### Computed density and volume per atom in crystals of three elements

Calculations with PBE in GPAW give the density and volume per atom of the 16 crystals of three elements listed here. Mean atomic masses are given for reference. They follow from the chemical formulas and are not results of the calculations.

```
crystal	structure	mean atomic mass (u)	density (g/cm³)	volume per atom (Å³)
Hg6SeS5	C2/m	120.23	9.0	22.20
Pt4Si3Ge	R3m	117.15	12.5	15.58
Cd4TeSe3	P3m1	101.77	5.4	31.10
Si5Ge3Pb4	P3m1	98.93	5.9	27.94
Mn3ZnTe4	P-3m1	92.57	6.7	23.08
Cu2AgSb	P3m1	89.18	8.4	17.71
Ga2TeSe	Fmmm	86.50	5.4	26.57
LaSiGe	I-4m2	79.88	5.7	23.15
ZrNiGe2	Immm	73.79	7.2	17.11
MgZr3Si4	Imm2	51.29	4.8	17.84
FeCo2Si	Heusler	50.45	7.5	11.20
ZrSnO4	Cmmm	45.66	5.9	12.78
Sr2VO4	I4/mmm	41.45	5.1	13.44
Ti3GeC2	P6_3/mmc	40.04	5.4	12.39
Ge2N2O	Cmc2_1	37.85	4.4	14.37
NaCrS2	R-3m	34.78	3.2	18.06
```

Crystals with a higher mean atomic mass tend to have a higher density as well. The trend does not hold everywhere. Compared with FeCo2Si, Cd4TeSe3 has a higher mean atomic mass (101.77 u against 50.45 u), but its density is lower (5.4 g/cm³ against 7.5 g/cm³). Despite heavier atoms, Cd4TeSe3 has the lower density, since they take up more space (31.10 Å³ per atom against 11.20 Å³ for FeCo2Si). With density defined as mean atomic mass over volume per atom, the volume difference settles the comparison. The highest density in the table belongs to Pt4Si3Ge (12.5 g/cm³), the lowest to NaCrS2 (3.2 g/cm³).